# The density and volume per atom of selected crystals of four elements, as calculated

What follows is a table of density and volume per atom for 11 crystals of four elements, computed with UPET at the PET-MAD-S 1.6 level. The mean atomic mass listed here follows from the formula and is therefore independent of the calculations.

| crystal | structure | mean atomic mass (u) | density (g/cm³) | volume per atom (Å³) |
|---|---|---|---|---|
| Ti3NbSi2Ge2 | Pmmm | 54.74 | 5.886 | 15.4 |
| Cs3La3Si2I4 | Cc | 114.94 | 4.327 | 44.1 |
| AlInSbAs | Pm | 84.62 | 4.895 | 28.7 |
| GaSbAsP | Pm | 74.34 | 4.942 | 25.0 |
| Sr2Pb2Bi3Cl3 | Cm | 132.29 | 6.442 | 34.1 |
| K4Ta3NbS12 | R3m | 58.84 | 4.202 | 23.3 |
| SiGeSn2O8 | C2/m | 38.84 | 6.281 | 10.3 |
| AlGa6SbAs6 | Cm | 72.62 | 5.092 | 23.7 |
| AlBSbN | Pmm2 | 43.39 | 4.927 | 14.6 |
| ZrHfAl4C5 | R3m | 39.79 | 5.541 | 11.9 |
| Zr3CoNi2Si3 | P3m1 | 59.36 | 5.949 | 16.6 |

The mean atomic masses and volumes per atom in the table broadly rise together, so that a crystal with a higher mean atomic mass usually also has a larger volume per atom. Set against Cs3La3Si2I4, Sr2Pb2Bi3Cl3 breaks the pattern: with 132.29 u its mean atomic mass is higher than the 114.94 u of Cs3La3Si2I4, but with 34.1 Å³ its volume per atom is smaller than the 44.1 Å³ of Cs3La3Si2I4. The volume per atom ranges from 10.3 Å³ for SiGeSn2O8 up to 44.1 Å³ for Cs3La3Si2I4. These results do not establish that all of the crystals can be made. Some of them exist only on paper.